For 8 crystals of space group C222 we computed the lattice parameter c and lattice parameter b with revPBE in SIESTA, and the results are collected in the table.

| crystal | c (Å) | b (Å) |
|---|---|---|
| HfNb2O6 | 6.900 | 10.71 |
| AuPdSn8 | 6.631 | 11.94 |
| AgPdSn8 | 6.618 | 12.00 |
| CuPdSn8 | 6.534 | 11.95 |
| Ti2GeO6 | 6.272 | 9.79 |
| HfSi2O6 | 6.029 | 9.91 |
| Si2SnO6 | 5.912 | 9.59 |
| Si2GeO6 | 5.708 | 9.12 |

The lattice parameter b and the lattice parameter c broadly move together here. Where the lattice parameter b is larger, the lattice parameter c is mostly larger too. Compare AgPdSn8 with HfNb2O6. Although AgPdSn8 has a larger lattice parameter b (12.00 Å versus 10.71 Å), its lattice parameter c is smaller (6.618 Å versus 6.900 Å). The largest lattice parameter c belongs to HfNb2O6 (6.900 Å), the smallest lattice parameter c to Si2GeO6 (5.708 Å).